Computed density and formation energy for a set of crystals that contain sulfur

What follows is a table of 18 crystals that contain sulfur together with their density and formation energy, each value calculated with r2SCAN in VASP.

\begin{tabular}{lrr}
\hline
crystal & density (g/cm³) & formation energy (eV/atom) \\
\hline
ZnCdHgS3 (Cm) & 5.588 & -0.65 \\
Cd4Hg2Se5S (P3m1) & 6.183 & -0.57 \\
CuAgHgSnS4 (I-4) & 5.604 & -0.35 \\
Ga2CuSbS2 (I-4m2) & 4.914 & -0.43 \\
PbSeS (P4/mbm) & 6.897 & -0.41 \\
Ag5PS4Cl2 (Amm2) & 4.958 & -0.41 \\
Zn4Se3S (Cc) & 5.030 & -0.87 \\
Pb2Se3S (Fmm2) & 7.155 & -0.40 \\
Ge2PbS3 (P-3m1) & 5.700 & -0.31 \\
Li4Se3S (P3m1) & 3.318 & -1.04 \\
Ga2TeS (P4/mmm) & 5.710 & -0.24 \\
Be3Pb3Se4S2 (P4mm) & 6.059 & -0.37 \\
TaNbS5 (P2\_1/m) & 3.557 & -0.86 \\
MoSn3S8 (R-3m) & 4.215 & -0.46 \\
Zn4TeSeS2 (P3m1) & 4.908 & -0.79 \\
Sr2CuS3 (Immm) & 3.915 & -1.66 \\
Zn6TeSeS4 (P3m1) & 4.681 & -0.84 \\
Ba2Ti2S5O (I4/mmm) & 4.375 & -2.12 \\
\hline
\end{tabular}

The highest density in this set belongs to Pb2Se3S (7.155 g/cm³), and the lowest density belongs to Li4Se3S (3.318 g/cm³). As a broad tendency, the crystals with a higher density are also the ones with a higher formation energy, though not in every case. A counterexample appears with Zn4Se3S and MoSn3S8: with 5.030 g/cm³ against 4.215 g/cm³, Zn4Se3S has the higher density, and still its formation energy is lower, at -0.87 eV/atom compared with -0.46 eV/atom. The 4 crystals that contain lead have a mean density of 6.453 g/cm³, while the remaining crystals average 4.783 g/cm³.